Crystals that contain gallium and their formation energy and density

For each of 15 crystals that contain gallium, the formation energy and density were calculated using PBEsol as implemented in VASP, and the results are collected in the following table.

```
crystal	formation energy (eV/atom)	density (g/cm³)
K2GaInCl6 (Fm-3m)	-1.39	2.7
AlGaTeS2 (P4_3)	-0.71	3.8
AlGaIn2As4 (P-42m)	-0.27	5.1
Y3Sc4GaN8 (Pmmm)	-1.67	5.3
Ga5InSbAs5 (P3m1)	-0.24	5.4
Ga3B3As5N (P31m)	-0.09	5.5
AlGa3TlSb5 (R3m)	-0.04	5.8
GaInBSb3 (Imm2)	0.24	5.9
Ga4In4Bi3SbAs4 (R3m)	-0.08	6.3
Ga3InAs4 (Pm-3m)	-0.01	6.5
GaAgO2 (P3m1)	-0.99	6.6
AlGa3Bi3As (Pmm2)	-0.01	6.6
Y3AlGaIn3N8 (C222)	-0.74	6.8
La2Ga11In (Cm)	-0.39	6.8
YGa2InN4 (R3m)	-0.43	7.2
```

Within this set, the formation energy shows no systematic dependence on the density. Across the table, the density is highest for YGa2InN4 (7.2 g/cm³) and lowest for K2GaInCl6 (2.7 g/cm³). Y3Sc4GaN8 and Ga5InSbAs5 have almost the same density (5.3 g/cm³ and 5.4 g/cm³) but clearly different values of formation energy (-1.67 eV/atom and -0.24 eV/atom).